This table holds calculated density, Fermi velocity and volume per atom for 12 crystals of two elements. The method was LDA, run in SIESTA. Mean atomic mass comes from the chemical formula alone. No calculation was needed for it.

```
crystal    structure  density (g/cm³)  mean Fermi velocity (×10⁵ m/s)  mean atomic mass (u)  volume per atom (Å³)
Cu2Ir         I4/mmm             14.7                            3.87                   106                12.009
PtSn       CsCl type             14.4                            7.50                   157                18.055
AlIr       CsCl type             13.9                            4.74                   110                13.127
TiPt       CsCl type             13.4                            4.17                   121                15.095
RhRu          P4/nmm             12.8                            5.64                   102                13.245
NiRu2           Immm             11.9                            3.94                    87                12.171
HfGe       rock salt             11.0                            4.96                   126                18.903
InAg         WC type              9.6                           11.69                   111                19.304
Ag2Cl      CdI2 type              7.9                            9.34                    84                17.574
TiCu            R-3m              7.0                            3.70                    56                13.242
CoGe     zinc blende              6.4                            5.08                    66                17.112
CuO         wurtzite              6.2                            2.57                    40                10.634
```

The volume per atom ranges from 10.634 Å³ for CuO to 19.304 Å³ for InAg. Crystals with a higher Fermi velocity tend to have a larger volume per atom as well. The rule is not strict. RhRu and HfGe break the pattern. With 5.64 ×10⁵ m/s against 4.96 ×10⁵ m/s, RhRu has the higher Fermi velocity. Its volume per atom of 13.245 Å³ is smaller than the 18.903 Å³ of HfGe. Split the table in two. The 3 crystals that contain copper have a mean volume per atom of 11.962 Å³. The others have a mean of 16.065 Å³. LDA usually gives volumes slightly smaller than measured. Densities therefore come out slightly too high.